### Results for point defects in crystals that contain aluminium: defect formation energy and density of states near the Fermi level

The table lists the defect formation energy and density of states near the Fermi level of 10 point defects in crystals that contain aluminium, as calculated with PBE in SIESTA.

| crystal | crystal structure | defect | defect formation energy (eV) | DOS within 0.4 eV of the Fermi level (states/eV per atom) |
|---|---|---|---|---|
| Be4AlCu | Imm2 | Cu-on-Be antisite (12-fold site), −4.5% biaxial strain in the (110) plane, cell of 36 atoms | -0.2 | 0.159 |
| NaAlSi | Cmme | Na interstitial, −1% biaxial strain in the (110) plane, cell of 25 atoms | 1.2 | 0.160 |
| ZrAlB4 | Pmmm | Al-on-Zr antisite, cell of 24 atoms | 3.3 | 0.187 |
| AlPt | P2_13 | N interstitial, cell of 33 atoms | 2.5 | 0.205 |
| AlGaSbP | R3m | Al-on-P antisite, cell of 28 atoms | 2.0 | 0.214 |
| AlInSbN | R3m | Al interstitial, cell of 29 atoms | 0.4 | 0.222 |
| Al10WMo | P312 | Mo-on-Al antisite (site 2 of 5), cell of 36 atoms | 0.6 | 0.303 |
| Al10CuPt4 | I4/mmm | Al vacancy (site 1 of 3), cell of 29 atoms | 2.4 | 0.392 |
| MgAl2 | Cmcm | Mg vacancy, cell of 35 atoms | 0.7 | 0.433 |
| Sr5Al9 | R-3m | Al vacancy (11-fold site), cell of 27 atoms | 1.0 | 0.482 |

There is no clear tendency linking the density of states near the Fermi level to the defect formation energy here. The highest defect formation energy in the table belongs to the Al-on-Zr antisite in ZrAlB4, at 3.3 eV, and the lowest to the Cu-on-Be antisite in Be4AlCu, at -0.2 eV.

The energies listed are those of neutral defects, with the pure elements as the reservoir for exchanged atoms.